We calculated the formation energy and band gap for 13 crystals that contain lithium, using PBEsol in ABINIT, and collected the results in the table that follows. Keep in mind that the mean atomic mass is fixed by the formula and isn't calculated.

| crystal | formation energy (eV/atom) | mean atomic mass (u) | band gap (eV) |
|---|---|---|---|
| K2LiBiI6 (Fm-3m) | -1.148 | 105.6 | 1.870 |
| NaLiTa2Se6 (Cmmm) | -0.689 | 86.6 | 0.000 |
| LiAg2Sn (Heusler) | -0.253 | 85.3 | 0.000 |
| Li4I3Cl (Pm-3m) | -1.463 | 55.5 | 4.095 |
| NaLiTa2O6 (R32) | -2.730 | 48.8 | 3.026 |
| LiInO (P4/mmm) | -1.147 | 45.9 | 0.000 |
| LiSnNO (Pca2_1) | -0.973 | 38.9 | 1.528 |
| Li4YTaO6 (C2) | -2.703 | 32.8 | 4.005 |
| LiCr4AsO8 (I-4m2) | -1.842 | 29.8 | 0.788 |
| Li4VInO6 (Cm) | -2.086 | 24.1 | 2.591 |
| NaLiCrO4 (Cmcm) | -2.020 | 20.8 | 2.673 |
| LiF (CsCl type) | -2.673 | 13.0 | 7.677 |
| LiBeN (P2_1/c) | -0.954 | 10.0 | 2.614 |

On the whole, the higher the formation energy, the smaller the band gap, as a rule rather than without fail. The tendency does not hold for every pair. LiBeN has the higher formation energy (-0.954 eV/atom against -1.842 eV/atom for LiCr4AsO8), yet its band gap of 2.614 eV is larger than that of LiCr4AsO8, at 0.788 eV. We see the same kind of exception again with Li4I3Cl and Li4VInO6. Here Li4I3Cl has the higher formation energy, -1.463 eV/atom against -2.086 eV/atom for Li4VInO6, so you might expect its band gap to follow, but the band gap of Li4I3Cl is larger, at 4.095 eV compared with 2.591 eV. With formation energies of -2.703 eV/atom and -2.673 eV/atom, Li4YTaO6 and LiF are practically level, while their band gaps, 4.005 eV and 7.677 eV, differ clearly.